Density, density of states near the Fermi level and volume per atom of crystals that contain lithium

This table holds calculated density, density of states near the Fermi level and volume per atom for 7 crystals that contain lithium. The calculations used PBEsol+SOC and were run in VASP 6.6.1. Mean atomic masses are given from the formula and are not calculation results.

```json
[
  {"crystal": "LiRuPb2", "structure": "Heusler", "density (g/cm³)": 11.599, "mean atomic mass (u)": 131, "DOS within 0.2 eV of the Fermi level (states/eV per atom)": 0.48, "volume per atom (Å³)": 18.697},
  {"crystal": "LiIn2Ru", "structure": "Heusler", "density (g/cm³)": 8.439, "mean atomic mass (u)": 84, "DOS within 0.2 eV of the Fermi level (states/eV per atom)": 0.49, "volume per atom (Å³)": 16.609},
  {"crystal": "LiY2Ru", "structure": "Heusler", "density (g/cm³)": 5.867, "mean atomic mass (u)": 71, "DOS within 0.2 eV of the Fermi level (states/eV per atom)": 0.63, "volume per atom (Å³)": 20.225},
  {"crystal": "LiGa2Ru", "structure": "Heusler", "density (g/cm³)": 7.658, "mean atomic mass (u)": 62, "DOS within 0.2 eV of the Fermi level (states/eV per atom)": 0.41, "volume per atom (Å³)": 13.414},
  {"crystal": "LiIn", "structure": "R-3m", "density (g/cm³)": 4.879, "mean atomic mass (u)": 61, "DOS within 0.2 eV of the Fermi level (states/eV per atom)": 0.47, "volume per atom (Å³)": 20.721},
  {"crystal": "LiIn", "structure": "Fd-3m", "density (g/cm³)": 5.203, "mean atomic mass (u)": 61, "DOS within 0.2 eV of the Fermi level (states/eV per atom)": 0.22, "volume per atom (Å³)": 19.429},
  {"crystal": "LiIn", "structure": "CsCl type", "density (g/cm³)": 5.439, "mean atomic mass (u)": 61, "DOS within 0.2 eV of the Fermi level (states/eV per atom)": 0.29, "volume per atom (Å³)": 18.586}
]
```

In most cases, the crystal with the higher density of states near the Fermi level also has the higher mean atomic mass. LiY2Ru and LiRuPb2 go against this tendency. LiY2Ru has the higher density of states near the Fermi level of the two (0.63 states/eV per atom against 0.48 states/eV per atom). Yet its mean atomic mass is lower: 71 u against 131 u. Of the crystals listed, 4 contain ruthenium. Their mean density of states near the Fermi level is 0.50 states/eV per atom, against 0.33 states/eV per atom for the others.